## Computed density of states near the Fermi level and density for a set of crystals of two elements

The table contains 11 crystals of two elements. For each crystal it shows the density of states near the Fermi level and density, calculated with PBEsol in VASP.

| crystal | structure | DOS within 0.2 eV of the Fermi level (states/eV per atom) | density (g/cm³) |
|---|---|---|---|
| CoCu3 | P4/mmm | 0.84 | 9.26 |
| In3Cu | R-3m | 0.37 | 7.86 |
| RuRe | P-3m1 | 0.75 | 17.09 |
| Ba3C | P6_3/mcm | 0.87 | 3.99 |
| FeNi5 | Pmmm | 1.15 | 9.20 |
| Hf2Ga | I4/mcm | 0.91 | 12.39 |
| CrN | NiAs type | 0.71 | 6.99 |
| NiTe | R3m | 0.55 | 8.37 |
| CuRu5 | P-6m2 | 0.84 | 11.98 |
| Nb2Mo | P-3m1 | 0.85 | 9.38 |
| Na2F3 | R-3c | 1.82 | 2.44 |

The density does not follow the density of states near the Fermi level in any clear way for these crystals. The highest density in the table belongs to RuRe (17.09 g/cm³), and the lowest to Na2F3 (2.44 g/cm³).